For 12 crystals of space group Cmm2 we compute the Young's modulus, formation energy and volume per atom with SevenNet-l3i5, using SevenNet 0.13.0, and collect the results in the table below. These calculations leave open whether each of the crystals can actually be made, and some are known only on paper.

```
crystal,Young's modulus (GPa),formation energy (eV/atom),volume per atom (Å³)
Li2VSeS,45.22,-0.862,19.165
Nb2WMo3,124.43,-0.082,16.611
Mg2BiSb3O12,198.12,-1.621,12.065
HfTiTaNbO8,199.74,-2.882,12.071
Ba3Ti2SnO9,200.25,-2.794,13.845
HfTiTa2O8,205.81,-2.940,12.015
Hf2TiNbO8,217.57,-3.094,12.163
MnFe2Co8Ni,222.68,0.090,11.326
MnFe2NiB2,265.86,-0.324,9.096
MnFe2CoB2,269.34,-0.347,8.899
SiGeSn2O8,284.39,-1.798,10.650
Si2GeSnO8,340.18,-2.029,9.485
```

The formation energy spans a range from -3.094 eV/atom for Hf2TiNbO8 to 0.090 eV/atom for MnFe2Co8Ni. The volume per atom does not follow the formation energy in any evident way here. The mean formation energy is -2.451 eV/atom among the 7 crystals that contain oxygen and -0.305 eV/atom among the others.